We calculated volume per atom and density of states near the Fermi level for 12 crystals that contain tin with r2SCAN+rVV10 in VASP 6.6.1, and the results are collected in the table below. The average atomic mass needs no calculation of this kind, since the formula fixes it.

```
crystal	mean atomic mass (u)	volume per atom (Å³)	DOS within 0.2 eV of the Fermi level (states/eV per atom)
Ni2PdSn (Heusler)	85.6	13.62	0.6
SiSnC2 (Pmm2)	42.7	15.15	0.3
GeSnI2O2 (P4mm)	79.5	22.06	0.3
ScHfSn (P4/nmm)	114.1	23.11	0.6
PdSn4 (Ccce)	116.3	23.83	0.3
ZrSnSe4 (C2/m)	87.6	26.22	0.2
ReSnTe4 (P3m1)	135.9	28.67	0.8
MoSnTe4 (P2/m)	120.8	29.02	0.6
SnBiBr (P3m1)	135.9	30.03	0.4
Ge2SnPbTe5 (P3m1)	123.2	30.29	0.4
SnTe2 (P6_3mc)	124.6	31.85	0.3
HgSnSe2 (P-6m2)	119.3	34.94	0.2
```

For volume per atom, the range runs from 13.62 Å³ for Ni2PdSn up to 34.94 Å³ for HgSnSe2. Sorting by mean atomic mass mostly sorts by volume per atom as well: crystals with a higher mean atomic mass generally show a larger volume per atom.

Compare ReSnTe4 with HgSnSe2: ReSnTe4 has the higher mean atomic mass, 135.9 u against 119.3 u, and still its volume per atom is smaller, 28.67 Å³ against 34.94 Å³. Taking the 4 crystals that contain tellurium as one group, their mean volume per atom is 29.96 Å³, while the rest of the table averages 23.62 Å³.